# Maximum atomic spin moment and gap between filled and empty levels, computed for point defects in crystals that contain nitrogen

The table lists maximum atomic spin moment and gap between filled and empty levels for 7 point defects in crystals that contain nitrogen. All values were calculated at the PBEsol level with SIESTA. The calculations use structures previously relaxed with PBE.

| crystal | crystal structure | defect | max. spin moment of an atom (μB) | gap between filled and empty levels (eV) |
|---|---|---|---|---|
| Hf3Si3N8 | R3 | C-doped, cell of 28 atoms | 0.5 | 0.31 |
| Ga6AsN5 | P31m | Pb-doped, cell of 36 atoms | 0.2 | 0.00 |
| Si2GeN4 | Cc | Sb-doped, cell of 28 atoms | 0.2 | 0.00 |
| AlN | wurtzite | C-doped, cell of 36 atoms | 0.4 | 0.13 |
| ScAl3N4 | Pm-3m | Si-doped, cell of 32 atoms | 0.3 | 0.12 |
| Si3N4 | P31c | N-on-Si antisite (site 2 of 2), cell of 28 atoms | 0.4 | 0.38 |
| Ge2N2O | Cmc2_1 | 16.7% H | 0.2 | 0.00 |

In most cases, the larger the gap between filled and empty levels, the larger the maximum atomic spin moment. The N-on-Si antisite in Si3N4 and C-doped Hf3Si3N8 do not follow this tendency. The gap between filled and empty levels of the N-on-Si antisite in Si3N4 is larger (0.38 eV vs. 0.31 eV), yet its maximum atomic spin moment is smaller than that of C-doped Hf3Si3N8 (0.4 μB vs. 0.5 μB). Crystals that contain silicon (3 entries) have a mean gap between filled and empty levels of 0.23 eV, the others one of 0.06 eV.